### Maximum zone-centre phonon frequency without LO shift, bulk modulus and Young's modulus across crystals of space group R-3 that contain oxygen

The table below covers 12 crystals of space group R-3 that contain oxygen. The maximum zone-centre phonon frequency without LO shift, bulk modulus and Young's modulus in it were calculated with rigid-ion Morse, using LAMMPS.

| crystal | max. phonon at Γ, no LO shift (cm⁻¹) | bulk modulus (GPa) | Young's modulus (GPa) |
|---|---|---|---|
| Ba2Zr2Ti3O12 | 812.62 | 138.1 | 147.24 |
| CaZrO3 | 760.25 | 142.2 | 159.94 |
| ZrCoO3 | 774.44 | 143.0 | 145.30 |
| Li8GeO6 | 795.11 | 143.3 | 113.10 |
| ZrZnO3 | 786.81 | 148.2 | 130.05 |
| ZnSnO3 | 755.57 | 148.8 | 155.13 |
| MgSnO3 | 751.45 | 150.1 | 179.22 |
| MnSiO3 | 902.66 | 162.6 | 152.14 |
| MgGeO3 | 864.41 | 188.0 | 235.87 |
| MgSiO3 | 918.61 | 189.5 | 202.87 |
| ZnSiO3 | 922.37 | 199.2 | 213.95 |
| GeSn3O8 | 815.28 | 243.8 | 326.27 |

- A crystal with a higher Young's modulus here usually also has a higher bulk modulus, though it isn't a strict rule.
- Against the trend, Ba2Zr2Ti3O12 has a higher Young's modulus than Li8GeO6, 147.24 GPa against 113.10 GPa, and a bulk modulus that is lower, 138.1 GPa against 143.3 GPa.
- The bulk modulus spans from 138.1 GPa for Ba2Zr2Ti3O12 up to 243.8 GPa for GeSn3O8.
- Averaged over the 4 crystals that contain zirconium, the bulk modulus is 142.9 GPa, while the others come to 178.2 GPa.